Calculations with SevenNet-l3i5+D3(BJ) in SevenNet 0.13.0 supply the surface energy and mean nearest-neighbour distance of 8 films with (100) faces, and these values make up the table below.

```
crystal          crystal structure    film  surface energy (J/m²)  mean nearest-neighbour distance (Å)
BaLiTeF(100)                P4/nmm   8.9 Å                   0.67                                 2.61
Cs2NbCuSe4(100)               Fddd   5.7 Å                   0.76                                 2.68
Mg4ZnO5(100)                  C2/m  12.9 Å                   3.28                                 2.01
Ga2O3(100)                    C2/m  11.9 Å                   0.72                                 1.88
Na3Ag2Cl5(100)                C2/m  22.9 Å                   0.59                                 2.68
Al2O3(100)                    Pbcn  10.6 Å                   1.81                                 1.84
SiGeO4(100)                   P2_1   4.3 Å                   0.56                                 1.66
MgGeO3(100)                   C2/m   5.3 Å                   0.96                                 1.87
```

No clear tendency links the mean nearest-neighbour distance with the surface energy in this set of crystals.